The table below lists the mean nearest-neighbour distance and Poisson's ratio of 18 crystals that contain titanium, all of which were calculated with LDA in CP2K 2026.2.

```
crystal            structure  mean nearest-neighbour distance (Å)  Poisson's ratio
Ti3CdC                 Pm-3m                                 2.25            0.231
TiSnSe2S2               P2/m                                 2.50            0.296
TiN                rock salt                                 2.09            0.227
TiSiO4                  Cmmm                                 1.81            0.266
TiS3                  P2_1/m                                 2.23            0.266
TiC              zinc blende                                 2.01            0.412
TiZn3             Cu3Au type                                 2.70            0.317
ZrTiCo2Sb2             P-4m2                                 2.54            0.279
Ti4C3N                 Pm-3m                                 2.12            0.204
PbTiO3      cubic perovskite                                 2.10            0.282
TiSe2              CdI2 type                                 2.52            0.227
ZrTiCo2As2             P-4m2                                 2.42            0.276
ZrTiS6                    Pm                                 2.28            0.266
TiSnSe4                P-3m1                                 2.61            0.269
TiSiC2                 P-4m2                                 1.92            0.360
Ti2SiGe                 C2/m                                 2.57            0.305
YTiO3       cubic perovskite                                 2.06            0.355
TiSnSe2S2               C2/m                                 2.50            0.288
```

- The highest Poisson's ratio in the table belongs to TiC (0.412), and the lowest to Ti4C3N (0.204).
- We see no clear relation between the mean nearest-neighbour distance and the Poisson's ratio in this table.
- TiN and YTiO3 have almost the same mean nearest-neighbour distance (2.09 Å and 2.06 Å), yet their Poisson's ratio differs clearly, at 0.227 and 0.355.

The calculations do not establish that all of these crystals can be made, and some of them are purely hypothetical.